For this report, 9 crystals of space group Pmmm that contain ruthenium were studied. Their lattice parameter a and density, as calculated with r2SCAN in the unnamed plane-wave code, are shown in the table.

\begin{tabular}{lrr}
\hline
crystal & a (Å) & density (g/cm³) \\
\hline
Al5Ru & 2.996 & 4.4 \\
Co2PdRuSi8 & 3.765 & 5.5 \\
BaCaTiRuO6 & 3.856 & 5.8 \\
Ti2NbRu4Mo & 3.030 & 9.7 \\
Al4NiPt2Ru & 3.115 & 10.2 \\
Al4NiPtIrRu & 3.025 & 10.4 \\
Ti2TaNbRu4 & 3.093 & 10.7 \\
CuAgRu2 & 2.630 & 11.0 \\
IrRuWMo & 3.856 & 16.2 \\
\hline
\end{tabular}

Of the crystals in the table, IrRuWMo has the highest density, at 16.2 g/cm³, and Al5Ru has the lowest density, at 4.4 g/cm³. Comparing the density with the lattice parameter a does not show a clear pattern in this table.